### Point defects in crystals that contain oxygen, calculated maximum gap near the Fermi level and maximum atomic spin moment

We ran HSE06 calculations in the unnamed code for 10 point defects in crystals that contain oxygen. The table shows the resulting maximum gap near the Fermi level and maximum atomic spin moment. We did not relax the structures again here. They had already been relaxed with PBEsol.

```
crystal     crystal structure                                             defect  max. gap near the Fermi level (eV)  max. spin moment of an atom (μB)
ScInSi2O7                  C2                         Ga-doped, cell of 33 atoms                                3.77                             0.377
MgZnSn2O6                  R3  Zn-on-Sn antisite (site 2 of 2), cell of 40 atoms                                2.65                             0.258
SiO2                       P1                         Sb-doped, cell of 48 atoms                                3.36                             0.207
CaZnO2                   P3m1                         Ag-doped, cell of 48 atoms                                2.01                             0.303
WMoO6                    P4mm                         Ta-doped, cell of 32 atoms                                0.94                             0.102
KLi4NbO5                  P-1                         Mo-doped, cell of 44 atoms                                2.36                             0.446
ZnO                  wurtzite                          N-doped, cell of 36 atoms                                1.79                             0.426
MgZn7O8                  Amm2                                            6.25% N                                1.57                             0.494
Fe2TeSO8F2                 C2          O vacancy (site 3 of 4), cell of 27 atoms                                2.52                             4.050
NiO                      R-3m                         Ca-doped, cell of 28 atoms                                4.51                             1.696
```

The maximum gap near the Fermi level ranges from 0.94 eV for Ta-doped WMoO6 to 4.51 eV for Ca-doped NiO. The maximum gap near the Fermi level does not follow the maximum atomic spin moment in any obvious way.